Sheets that contain germanium: mean nearest-neighbour distance, electron affinity and ionisation energy

Below are 14 sheets that contain germanium. For each, the mean nearest-neighbour distance, electron affinity and ionisation energy are given. The values come from rev-vdW-DF2 calculations in Quantum ESPRESSO 7.5.

| crystal | form | mean nearest-neighbour distance (Å) | electron affinity (eV) | ionisation energy (eV) |
|---|---|---|---|---|
| GeC | 2 layers | 1.86 | 4.0 | 5.136 |
| Al2Ge2S5 | single layer | 2.52 | 5.5 | 5.640 |
| GeSnSeS | 2 layers | 2.55 | 4.0 | 4.926 |
| Ge4TeSe3 | 2 layers | 2.58 | 3.8 | 4.676 |
| Sc2Ge2S5 | single layer | 2.60 | 5.2 | 6.275 |
| GeSe | 5 layers | 2.60 | 3.9 | 4.739 |
| GeSn2Se6 | single layer | 2.62 | 5.6 | 6.098 |
| GeTe | 2 layers | 2.77 | 4.8 | 4.879 |
| Ge2Sb2Se5 | 2 layers | 2.81 | 4.9 | 5.148 |
| GeSb2Te3Se | single layer | 2.93 | 4.9 | 5.258 |
| Ge2Bi3SbTe8 | single layer | 3.01 | 4.4 | 5.339 |
| GeI2 | 3 layers | 3.01 | 4.0 | 5.984 |
| GeBiSbTe4 | single layer | 3.02 | 4.3 | 5.210 |
| GeBi2Te4 | parallel, Te over a deeper Te | 3.04 | 4.4 | 5.035 |

There is no clear link between the mean nearest-neighbour distance and the ionisation energy in these data. Ge4TeSe3 and GeSn2Se6 have nearly the same mean nearest-neighbour distance: 2.58 Å and 2.62 Å. Their ionisation energy differs clearly: 4.676 eV and 6.098 eV. GeBi2Te4 has the largest mean nearest-neighbour distance in the table, 3.04 Å. GeC has the smallest mean nearest-neighbour distance, 1.86 Å.